**Computed values for crystals that contain arsenic: density and volume per atom**

This table covers 14 crystals that contain arsenic. For each, the density and volume per atom were computed with PBEsol. SIESTA was used.

```
crystal	density (g/cm³)	volume per atom (Å³)
Ba4As3 (I-43d)	5.3	34.35
Ga4As3N (P-43m)	5.4	19.81
Ga3BAs4 (R3m)	5.2	20.79
Cu5As (R32)	8.9	12.17
GaInAs2 (Pmn2_1)	5.4	25.92
CaZn2As2 (P-3m1)	5.2	20.50
CsAsF6 (R-3)	3.9	17.11
Ga2AsP (P3m1)	4.7	21.80
Ga3InAs4 (P3m1)	5.3	24.43
AlGa2As3 (P-4m2)	4.7	23.13
AlB2As2P (P3m1)	4.0	16.04
BAs (R-3m)	5.1	14.05
Ca3VAs2C (P-6m2)	3.6	21.69
AlGa3InSbAs4 (Cm)	5.0	25.44
```

The density and the volume per atom are not related in any clear way here. To obtain the density, the mean atomic mass is divided by the volume per atom. In units of u and Å³, this quotient is multiplied by 1.6605, and the density is then given in g/cm³. At the top of the range in density stands Cu5As, with 8.9 g/cm³. At the bottom stands Ca3VAs2C, with 3.6 g/cm³. Nearly equal density does not mean equal volume per atom here. Ba4As3 has 5.3 g/cm³ and 34.35 Å³. Ga4As3N has 5.4 g/cm³ and 19.81 Å³.

Whether each of these crystals can actually be made is not shown by such calculations. Some are known only on paper.